Data for sheets that contain bromine: ionisation energy, band gap and layer spacing

The table lists the ionisation energy, band gap and layer spacing of 13 sheets that contain bromine, calculated with r2SCAN+D3(BJ) in VASP 6.6.1.

| crystal | form | ionisation energy (eV) | band gap (eV) | layer spacing (Å) |
|---|---|---|---|---|
| BiBr3 | 2 layers | 7.38 | 3.3 | 6.465 |
| AuBr | 4 layers | 5.50 | 1.9 | 6.322 |
| BiBrO | 2 layers | 7.44 | 2.7 | 8.269 |
| NbSeSBr2 | 2 layers | 5.72 | 1.3 | 6.489 |
| ZrBrN | 2 layers | 6.70 | 2.2 | 8.716 |
| IrBr3 | 2 layers | 5.97 | 1.9 | 6.046 |
| CdBr2 | parallel, Br over a deeper Br | 7.58 | 3.7 | 6.335 |
| SbBr3 | 2 layers | 6.99 | 3.1 | 6.430 |
| La2GeBr2 | 3 layers | 4.88 | 0.6 | 9.939 |
| CdGeBr6 | 2 layers | 7.25 | 1.8 | 6.160 |
| Bi2BrClO2 | 2 layers | 7.50 | 2.8 | 7.927 |
| InBr3 | 3 layers | 7.53 | 3.2 | 6.348 |
| MoTe4Br | 2 layers | 5.13 | 1.2 | 6.656 |

The table shows a broad positive relation between ionisation energy and band gap: a higher ionisation energy usually accompanies a larger band gap. The trend does not hold for BiBrO relative to SbBr3: ionisation energy 7.44 eV against 6.99 eV, band gap 2.7 eV against 3.1 eV. The crystal with the higher ionisation energy thus has the smaller band gap. Of the crystals listed, CdBr2 has the largest band gap (3.7 eV) and La2GeBr2 the smallest (0.6 eV).